**The minimum direct gap, effective hole mass and effective electron mass of crystals that contain zirconium**

Using GPAW and r2SCAN, we obtained the minimum direct gap, effective hole mass and effective electron mass of 11 crystals that contain zirconium, listed in the table that follows. The mean atomic mass listed alongside is simply derived from each formula.

| crystal | mean atomic mass (u) | minimum direct gap (eV) | hole mass (mₑ) | electron mass (mₑ) |
|---|---|---|---|---|
| ZrSi3GeSnN8 (R3m) | 34 | 1.4 | 0.496 | 0.2 |
| ZrSi5Ge2C4 (R3) | 35 | 1.1 | 0.414 | 0.8 |
| CaZrO3 (P4mm) | 36 | 4.5 | 1.621 | 0.7 |
| ZrGeSn2O8 (Cmm2) | 44 | 2.6 | 1.655 | 0.3 |
| ZrHfTiO6 (P3m1) | 46 | 2.4 | 0.710 | 2.2 |
| BaSr2Zr3O9 (P-3m1) | 49 | 4.1 | 1.272 | 0.5 |
| Ba3ZrTi2O9 (Cmm2) | 50 | 2.8 | 1.238 | 0.7 |
| ZrHf2SiO8 (I-4m2) | 50 | 4.8 | 2.717 | 0.6 |
| ZrHf2GeO8 (P2/m) | 54 | 3.2 | 1.919 | 0.6 |
| ZrHfSn2O6 (P4mm) | 60 | 2.4 | 0.542 | 0.3 |
| ZrHf3O8 (Pm-3m) | 63 | 4.0 | 0.749 | 0.9 |

At the top end of the minimum direct gap values sits ZrHf2SiO8 with 4.8 eV. At the bottom end is ZrSi5Ge2C4 with 1.1 eV. The minimum direct gap and the effective hole mass largely go together in this set: a larger minimum direct gap usually comes with a larger effective hole mass. One exception is given by ZrHf3O8 and ZrGeSn2O8: the minimum direct gap is larger for ZrHf3O8 (4.0 eV) than for ZrGeSn2O8 (2.6 eV), while the effective hole mass is smaller for ZrHf3O8 (0.749 mₑ) than for ZrGeSn2O8 (1.655 mₑ).